Effective hole mass, effective electron mass and volume per atom of crystals of space group R3

The table below lists the effective hole mass, effective electron mass and volume per atom of 7 crystals of space group R3. All values were calculated with r2SCAN+D3(BJ) in VASP.

| crystal | hole mass (mₑ) | electron mass (mₑ) | volume per atom (Å³) |
|---|---|---|---|
| Hf3Se5S | 0.35 | 0.510 | 24.66 |
| Ag6AsPS6 | 0.52 | 0.473 | 20.53 |
| ZrHfTiS6 | 0.69 | 0.699 | 21.31 |
| Hf3SeS5 | 0.75 | 0.595 | 22.73 |
| SnPbI6 | 1.05 | 0.888 | 42.30 |
| MgZnSn2O6 | 2.04 | 0.262 | 11.24 |
| ScBN2 | 2.21 | 0.455 | 11.65 |

The volume per atom ranges from 11.24 Å³ for MgZnSn2O6 to 42.30 Å³ for SnPbI6. A larger volume per atom mostly goes with a larger effective electron mass in this table, but not in every case. The trend does not hold everywhere. Compared with ZrHfTiS6, Hf3Se5S has a larger volume per atom (24.66 Å³ against 21.31 Å³), but its effective electron mass is smaller (0.510 mₑ against 0.699 mₑ).